# Mean nearest-neighbour distance and density of states near the Fermi level of crystals of space group P-62m

The table lists mean nearest-neighbour distance and density of states near the Fermi level for 10 crystals of space group P-62m. All values were calculated with TPSS in VASP.

```
crystal  mean nearest-neighbour distance (Å)  DOS within 0.2 eV of the Fermi level (states/eV per atom)
MnNiP                                   2.25                                                        0.6
FeNiP                                   2.22                                                        0.6
PdPtP                                   2.40                                                        0.6
FeNiSb                                  2.52                                                        0.7
ZrO                                     2.19                                                        0.0
NiRu2                                   2.58                                                        1.2
NiPdP                                   2.34                                                        0.6
TaN                                     2.09                                                        0.1
NbCrSi                                  2.47                                                        0.5
PtRu2                                   2.69                                                        1.2
```

At 2.69 Å, the mean nearest-neighbour distance of PtRu2 is the largest in the table. The smallest is that of TaN, at 2.09 Å. Where the density of states near the Fermi level is higher, the mean nearest-neighbour distance is usually larger as well. Against this trend, the mean nearest-neighbour distance of MnNiP (2.25 Å) is smaller than that of NbCrSi (2.47 Å), even though the density of states near the Fermi level of MnNiP (0.6 states/eV per atom) is higher than that of NbCrSi (0.5 states/eV per atom).